The table below lists electron affinity and ionisation energy for 8 single layers. All values are calculated, using HSEsol in VASP. The structures were relaxed first, with PBE+D3(BJ). These calculations used them as they were.

| crystal | electron affinity (eV) | ionisation energy (eV) |
|---|---|---|
| SnO2 | 5.5 | 9.7 |
| SnSe2 | 5.2 | 6.5 |
| SnS2 | 5.1 | 7.4 |
| BiSbS3 | 4.8 | 6.6 |
| BiSbTe3 | 4.3 | 5.5 |
| InSe | 4.2 | 6.6 |
| WSe2 | 3.4 | 5.6 |
| AuI | 3.0 | 5.6 |

Electron affinity and ionisation energy tend to go together. Where the electron affinity is larger, the ionisation energy is usually higher too. SnSe2 and BiSbS3 go against this. SnSe2 has the larger electron affinity of the two (5.2 eV against 4.8 eV), but its ionisation energy is lower: 6.5 eV against 6.6 eV. The highest ionisation energy in the table belongs to SnO2 (9.7 eV). The lowest belongs to BiSbTe3 (5.5 eV).